This table holds calculated minimum direct gaps for 16 crystals that contain oxygen. The method is PBE+rVV10L, the program VASP. The formula alone fixes the mean atomic mass, so it is not a result of the calculations. Calculations of this kind do not show whether all these crystals can be made. Some exist only on paper.

```
crystal            structure  minimum direct gap (eV)  mean atomic mass (u)
CrO3                    Ama2                    2.049                    25
LiGaO2                P4/mmm                    0.899                    27
SnSiO4                 F-43m                    2.806                    35
SrTiO3      cubic perovskite                    2.132                    37
ZrO2                  P2_1/c                    3.639                    41
ZnSnO3                   R-3                    1.381                    46
KScHf2O6              P4/mmm                    2.119                    54
LuNbO4                 P-4m2                    1.984                    55
BaSnO3                  Imma                    0.807                    61
BaSnO3      cubic perovskite                    0.987                    61
KLaHf2O6              P4/mmm                    3.671                    63
ZrTiPb2O6             P4/mmm                    1.635                    65
Ba3ZrHf2O9            P4/mmm                    3.507                    67
KHf2BiO6              P4/mmm                    2.751                    70
Ba3Hf2PbO9            P4/mmm                    1.050                    75
HfPbO3                  P4mm                    2.599                    87
```

Sorting by minimum direct gap leaves the mean atomic mass without any clear pattern. At 3.671 eV, the minimum direct gap of KLaHf2O6 is the largest in the table. At 0.807 eV, that of BaSnO3 (Imma) is the smallest. For the 3 crystals that contain zirconium, the mean minimum direct gap is 2.927 eV. For the rest it is 1.941 eV. SnSiO4 and KHf2BiO6 have nearly the same minimum direct gap, 2.806 eV and 2.751 eV, but clearly different mean atomic masses, 35 u and 70 u.